A survey of crystals of space group P4mm that contain tin by calculated elastic constant C44 and volume per atom

The table below collects the calculated elastic constant C44 and volume per atom of 7 crystals of space group P4mm that contain tin, obtained with PET-OMat-S in UPET 0.3.1.

```
crystal    C44 (GPa)  volume per atom (Å³)
Sr2SnSbP2      14.82                29.266
CoCu2Sn        45.24                14.047
CoNiSiSn       66.56                14.078
MnCr3GaSn      68.14                13.291
Mn3Ni3Sn2      82.88                13.825
Ba2TiSnO6      91.33                14.111
Mn3Fe3Sn2      96.36                14.106
```

Here the volume per atom and the elastic constant C44 appear to vary independently of each other. These calculations leave open whether all of the crystals can be made. Some of them exist only on paper.